**Results for crystals that contain tellurium: mean nearest-neighbour distance and density of states near the Fermi level**

Every value in the table below is a calculated one: Quantum ESPRESSO was used with PBE to obtain the mean nearest-neighbour distance and density of states near the Fermi level of 17 crystals that contain tellurium.

```
crystal             mean nearest-neighbour distance (Å)  DOS within 0.2 eV of the Fermi level (states/eV per atom)
Nb4BTe2C (P-3m1)                                   2.43                                                       0.49
LiSnTeSe (R3m)                                     2.86                                                       0.33
CoNiTe2 (P-3m1)                                    2.64                                                       0.81
CdPbTeS (P4/mmm)                                   2.94                                                       0.15
Bi2TeO2 (I4/mmm)                                   2.59                                                       0.05
BiTe (rock salt)                                   3.25                                                       0.82
Zr2TeN (P4/mmm)                                    2.69                                                       0.76
Na6SiTe (P-6m2)                                    2.96                                                       0.23
MnTe (NiAs type)                                   2.87                                                       0.65
AsTe (zinc blende)                                 2.87                                                       0.75
Cd2BiPTe6 (P31m)                                   2.84                                                       0.52
AlInTe2 (R-3m)                                     2.98                                                       0.19
CoTe (NiAs type)                                   2.63                                                       0.91
Hg4PTe2Br (Pmm2)                                   2.66                                                       0.02
Sn2TeSe (P-6m2)                                    3.11                                                       0.15
TiTe (NiAs type)                                   2.80                                                       0.79
GeTe (NiAs type)                                   3.03                                                       0.14
```

The mean nearest-neighbour distance and the density of states near the Fermi level seem to vary independently in this set of crystals, with no clear pattern linking them.